Crystals of space group P3m1 that contain sulfur: computed elastic constant C13, transverse speed of sound, lattice parameter a and Poisson's ratio

For 17 crystals of space group P3m1 that contain sulfur, the elastic constant C13, transverse speed of sound, lattice parameter a and Poisson's ratio were calculated with SevenNet-l3i5 using SevenNet. The values are given below.

| crystal | C13 (GPa) | transverse speed of sound (km/s) | a (Å) | Poisson's ratio |
|---|---|---|---|---|
| Zn5Cd3S8 | 42 | 2.204 | 3.97 | 0.348 |
| Zn6TeS5 | 41 | 2.236 | 3.93 | 0.346 |
| MgZn2S3 | 41 | 2.756 | 3.91 | 0.329 |
| MnCd4S5 | 41 | 1.807 | 4.17 | 0.381 |
| MgZnCd2S4 | 39 | 2.153 | 4.07 | 0.356 |
| Zn3CdSe2S2 | 39 | 2.062 | 4.02 | 0.344 |
| Zn2CdHg3S6 | 39 | 1.666 | 4.10 | 0.365 |
| Zn2Hg2SeS3 | 37 | 1.660 | 4.08 | 0.356 |
| MgCd2S3 | 37 | 2.041 | 4.15 | 0.362 |
| ZnCd5Se3S3 | 36 | 1.752 | 4.23 | 0.362 |
| MgCd2Hg3S6 | 35 | 1.643 | 4.20 | 0.365 |
| Zn3TeSeS | 35 | 1.925 | 4.10 | 0.344 |
| Hg3SeS2 | 34 | 1.335 | 4.31 | 0.373 |
| MgHg2S3 | 34 | 1.629 | 4.18 | 0.360 |
| Mg6TeS5 | 33 | 2.737 | 4.12 | 0.340 |
| CdHgTeS | 26 | 1.296 | 4.47 | 0.371 |
| LaLuSO2 | 21 | 1.797 | 3.96 | 0.315 |

The largest lattice parameter a in the table is found for CdHgTeS (4.47 Å), and the smallest lattice parameter a for MgZn2S3 (3.91 Å). Poisson's ratio and lattice parameter a follow each other loosely: the crystals with a higher Poisson's ratio are mostly those with a larger lattice parameter a. A counterexample is given by Zn5Cd3S8 and Mg6TeS5. Although Zn5Cd3S8 has the higher Poisson's ratio (0.348 against 0.340), a smaller lattice parameter a is obtained for it (3.97 Å against 4.12 Å). Of the crystals listed, 6 contain mercury. Their mean lattice parameter a is 4.22 Å, against 4.06 Å for the remainder. The series MgZn2S3 3.91 Å, MgCd2S3 4.15 Å, MgHg2S3 4.18 Å differs only in one element, taken from successive rows of the same group. The lattice parameter a rises steadily along it.